Results for crystals that contain iodine, refractive index and mean nearest-neighbour distance

The table below gives the refractive index and mean nearest-neighbour distance of 19 crystals that contain iodine, all calculated with r2SCAN in the unnamed plane-wave code.

\begin{tabular}{lrrr}
\hline
crystal & structure & long-wavelength refractive index & mean nearest-neighbour distance (Å) \\
\hline
K2ICl & P4/mmm & 1.57 & 3.3823 \\
K4I3Cl & Im-3m & 1.71 & 3.6300 \\
Ba2IClF2 & P4mm & 1.75 & 2.9047 \\
Ba4I2BrClF4 & I4mm & 1.77 & 2.9183 \\
NaI & rock salt & 1.78 & 3.2303 \\
Ba2IBrF2 & P4mm & 1.80 & 2.9438 \\
RbIO3 & R3m & 1.82 & 2.0718 \\
InI3O9 & P6\_3 & 1.88 & 1.8362 \\
CaI2 & Pnnm & 1.89 & 3.1302 \\
AlI3O9 & P6\_3 & 1.94 & 1.8211 \\
LiI & rock salt & 1.95 & 3.0094 \\
Cs2ZrI6 & Fm-3m & 1.98 & 3.1652 \\
AcI3 & P6\_3/m & 2.11 & 3.4310 \\
AgI & zinc blende & 2.15 & 2.8484 \\
PbIF & P4/nmm & 2.27 & 2.8299 \\
TlPbI3 & Cmcm & 2.42 & 3.2841 \\
Bi4IBr3O4 & Pm & 2.45 & 2.4725 \\
InTlPb2I6 & Amm2 & 2.48 & 3.2774 \\
Bi2IBrO2 & Pmn2\_1 & 2.51 & 2.4959 \\
\hline
\end{tabular}

Across these crystals, the mean nearest-neighbour distance says little about the refractive index. With mean nearest-neighbour distances of 3.3823 Å and 3.4310 Å, K2ICl and AcI3 are close in mean nearest-neighbour distance, yet their refractive indices of 1.57 and 2.11 are not.

These results say nothing about whether every crystal here can be made, and some exist only on paper.